### Data on mean nearest-neighbour distance, energy above the bulk and layer spacing for sheets that contain tellurium

This table contains calculated mean nearest-neighbour distance, energy above the bulk and layer spacing for 19 sheets that contain tellurium. Method: SevenNet-l3i5+D3(BJ). Program: SevenNet 0.13.0.

\begin{tabular}{lrrrr}
\hline
crystal & form & mean nearest-neighbour distance (Å) & energy above the bulk (J/m²) & layer spacing (Å) \\
\hline
Bi2TeSeS & 2 layers & 2.95 & 0.4 & 9.59 \\
In4TeSeS2 & 3 layers & 2.59 & 0.2 & 8.62 \\
BiSbTeSe2 & 2 layers & 2.91 & 0.4 & 9.48 \\
SnSb2Te2Se2 & 2 layers & 2.92 & 0.5 & 13.15 \\
Bi2Sb2Te5S & 2 layers & 2.97 & 0.4 & 10.01 \\
In2TeSe & 3 layers & 2.76 & 0.3 & 8.72 \\
As2Te3 & 2 layers & 2.73 & 0.5 & 6.99 \\
Bi2Te2Se & 3 layers & 3.05 & 0.4 & 9.98 \\
BiAsTeSe2 & 2 layers & 2.81 & 0.3 & 9.33 \\
Al2TeSe & 2 layers & 2.56 & 0.2 & 8.69 \\
Sb6Te6Se2S & 2 layers & 2.91 & 0.5 & 9.61 \\
BiSb5Te7Se2 & 2 layers & 2.97 & 0.4 & 9.96 \\
GaIn3Te2Se2 & 2 layers & 2.65 & 0.3 & 8.71 \\
MoTeS & 3 layers & 2.52 & 0.6 & 6.37 \\
ScSbTeSe2 & 3 layers & 2.79 & 0.4 & 9.60 \\
Bi2Sb2Te2SeS3 & 2 layers & 2.71 & 0.5 & 9.07 \\
GaGeTe & 2 layers & 2.52 & 0.3 & 11.59 \\
InTe & 2 layers & 2.83 & 0.3 & 8.80 \\
Ga6TeSe5 & 2 layers & 2.48 & 0.3 & 8.12 \\
\hline
\end{tabular}

Of all entries, Bi2Te2Se has the largest mean nearest-neighbour distance, 3.05 Å, and Ga6TeSe5 the smallest mean nearest-neighbour distance, 2.48 Å. Where the mean nearest-neighbour distance is larger, the layer spacing is mostly larger as well. The tendency does not hold in every case. Compare InTe and GaGeTe: the former has the larger mean nearest-neighbour distance (2.83 Å against 2.52 Å), but its layer spacing is smaller (8.80 Å against 11.59 Å). Although BiSbTeSe2 and SnSb2Te2Se2 are close in mean nearest-neighbour distance, at 2.91 Å and 2.92 Å, they differ clearly in layer spacing, at 9.48 Å and 13.15 Å.